A computational survey of bulk modulus and shear modulus in crystals of space group P6_3mc

For 6 crystals of space group P6_3mc, the table lists the bulk modulus and shear modulus as computed with PET-MAD-S 1.6+D3(BJ). I ran all calculations in UPET.

| crystal | bulk modulus (GPa) | shear modulus (GPa) |
|---|---|---|
| TiSiC2 | 187 | 93.38 |
| WAsBr | 50 | 22.29 |
| ZrSiC2 | 161 | 71.17 |
| HfSiC2 | 166 | 77.01 |
| LaTeCl | 46 | 18.32 |
| Al2SeS | 34 | 19.10 |

TiSiC2 shows the highest bulk modulus in the table, 187 GPa, while Al2SeS shows the lowest, 34 GPa. In general, the shear modulus is higher where the bulk modulus is higher, although the trend is not strict. Compare LaTeCl and Al2SeS. The bulk modulus of LaTeCl is higher (46 GPa against 34 GPa), but its shear modulus is lower (18.32 GPa against 19.10 GPa), contrary to the tendency. The 3 crystals that contain carbon have a mean bulk modulus of 171 GPa, against 43 GPa for the rest. The series TiSiC2 187 GPa, ZrSiC2 161 GPa, HfSiC2 166 GPa shows a bulk modulus that changes direction along the group.